The surface energy, mean nearest-neighbour distance, density of states near the Fermi level and net spin moment per atom shown here for 10 films that contain germanium come from PBE calculations run in the unnamed code.

| crystal | crystal structure | film | surface energy (J/m²) | mean nearest-neighbour distance (Å) | DOS within 0.2 eV of the Fermi level (states/eV per atom) | net moment per atom (μB) |
|---|---|---|---|---|---|---|
| MnFeGe4(100) | I422 | 11.9 Å | 1.344 | 2.446 | 0.6 | 0.6 |
| MnFeGe2(001) | P2_1 | 9.4 Å | 1.431 | 2.414 | 0.7 | 1.1 |
| Mn2SiGe(001) | P2_1 | 4.6 Å | 1.450 | 2.409 | 0.7 | 1.2 |
| NbMnGe4(100) | C2/m | 4.2 Å | 0.888 | 2.647 | 0.7 | 0.5 |
| TiAgGe(10-10) | P-62m | 17.5 Å | 1.260 | 2.618 | 0.9 | 0.1 |
| FeGe(001) | P2_13 | 9.3 Å | 1.310 | 2.390 | 0.9 | 0.8 |
| NbFe6Ge6(10-11) | P6/mmm | 7.7 Å | 1.365 | 2.472 | 1.0 | 1.0 |
| Co3Ge2(11-20) | P-6m2 | 5.9 Å | 1.411 | 2.382 | 1.1 | 0.6 |
| Fe3Ge(111) | Cu3Au type | 4.2 Å | 1.564 | 2.471 | 1.1 | 1.7 |
| CeCu2Ge2(100) | I4/mmm | 4.2 Å | 1.266 | 2.556 | 1.5 | 0.2 |

The largest net spin moment per atom in the table belongs to Fe3Ge(111), at 1.7 μB, and the smallest net spin moment per atom belongs to TiAgGe(10-10), at 0.1 μB. In most cases, the crystals with a higher surface energy also show a larger net spin moment per atom. Compare Co3Ge2(11-20) with FeGe(001). Although the surface energy of Co3Ge2(11-20) is higher (1.411 J/m² against 1.310 J/m²), its net spin moment per atom is smaller, at 0.6 μB against 0.8 μB.